We calculated the band gaps of 11 crystals of space group Imma. The method was PBE. The program was CP2K. The results are collected in the table below. The structures used here were not relaxed with the same method. They were relaxed beforehand with r2SCAN. Note the mean atomic mass in the table. It depends only on the formula and is not a calculation result.

| crystal | band gap (eV) | mean atomic mass (u) |
|---|---|---|
| LaZn2 | 0.0 | 90 |
| LaIn2 | 0.0 | 123 |
| ZrNbN2 | 0.0 | 53 |
| TiSnO3 | 0.6 | 43 |
| SrZrO3 | 1.4 | 45 |
| BaPbO3 | 0.3 | 79 |
| Ba2Ta2O7 | 3.0 | 68 |
| AlInCdO4 | 1.5 | 45 |
| Cd3SnTe4 | 0.0 | 121 |
| Hf2TiNbN4 | 0.0 | 69 |
| CaTiO3 | 2.2 | 27 |

Now compare the band gap with the mean atomic mass. Crystals with a larger band gap mostly have a lower mean atomic mass. This is a tendency, not a strict rule. Be careful with this trend. For Ba2Ta2O7, the band gap is 3.0 eV and the mean atomic mass is 68 u. For TiSnO3, the band gap is 0.6 eV and the mean atomic mass is 43 u. Here the larger band gap comes with a mean atomic mass that is higher. Take the 6 crystals that contain oxygen. Their band gap averages 1.5 eV. The other crystals average 0.0 eV.